We calculated the formation energy, density and volume per atom of 20 crystals that contain zinc with PBE. The calculations were run in VASP, and the results are collected in the table below. Unlike the other columns, the mean atomic mass was not calculated but simply taken from the formula. Volumes from PBE are usually a little larger than measured ones, which makes the densities slightly too low.

```
crystal       structure  formation energy (eV/atom)  density (g/cm³)  mean atomic mass (u)  volume per atom (Å³)
MgHfZn4           F-43m                     −0.0690             7.74                 77.39                  16.6
SmZn2Pd2         I4/mmm                     −0.5489             8.51                 98.79                  19.3
ZnInNiP            P3m1                     −0.1189             6.38                 67.47                  17.6
Zn4TeSeS2            P1                     −0.6539             4.76                 66.53                  23.2
YZnSn              Imma                     −0.4313             6.70                 91.00                  22.5
MgZnGa4N4F4       F-43m                     −1.0122             4.81                 35.76                  12.3
Li2ZnAl         Heusler                     −0.1298             2.94                 26.56                  15.0
ZnHg2Se2S            Cm                     −0.3485             6.75                109.43                  26.9
Zn2GeSnO6          Ima2                     −1.4441             4.37                 41.81                  15.9
Zn2CdCoO4            Pm                     −1.1054             5.69                 45.76                  13.3
Li2Zn2GaSb           Pm                     −0.2665             4.99                 56.02                  18.7
Mg3ZnO4          P2_1/m                     −2.3732             4.31                 25.29                   9.7
MgZn2O3              Cm                     −1.8371             4.56                 33.84                  12.3
Zn3Cd3P4          P-42m                      0.0729             5.07                 65.73                  21.5
ZnCdCu4O6            Cm                     −0.6249             5.70                 44.00                  12.8
Zn2Hg2TeSe2S        R3m                     −0.3482             6.36                106.19                  27.7
ScZn2Al3O8           Cm                     −2.6068             4.31                 27.48                  10.6
ScZn3InO6           R3m                     −1.8981             5.28                 41.08                  12.9
Zn6PbS7             R3m                     −0.7080             4.46                 58.85                  21.9
Na2ZnO2          P2_1/c                     −1.3821             3.49                 28.67                  13.6
```

As a rule, crystals with a higher density also have a higher mean atomic mass, though the tendency is not strict. Compare ZnCdCu4O6 with Zn4TeSeS2: the density of ZnCdCu4O6 is higher (5.70 g/cm³ against 4.76 g/cm³), while its mean atomic mass is lower (44.00 u against 66.53 u). This runs against the tendency.

Zn4TeSeS2 has heavier atoms than ZnCdCu4O6 and is still less dense. The larger volume per atom of Zn4TeSeS2, 23.2 Å³ compared with 12.8 Å³, accounts for this, since density is mean atomic mass divided by volume per atom. ScZn3InO6 and Zn6PbS7 likewise go against the tendency. Of the two, ScZn3InO6 has the higher density (5.28 g/cm³, compared with 4.46 g/cm³ for Zn6PbS7), and still its mean atomic mass of 41.08 u is lower than the 58.85 u of Zn6PbS7. Although the atoms of Zn6PbS7 are heavier than those of ScZn3InO6, Zn6PbS7 has the lower density. This is because its volume per atom is larger, 21.9 Å³ compared with 12.9 Å³, which more than makes up for the heavier atoms. ZnInNiP and Zn2Hg2TeSe2S have nearly the same density (6.38 g/cm³ and 6.36 g/cm³), but clearly different mean atomic masses: 67.47 u and 106.19 u. The highest density in the table belongs to SmZn2Pd2 (8.51 g/cm³). The lowest density belongs to Li2ZnAl (2.94 g/cm³).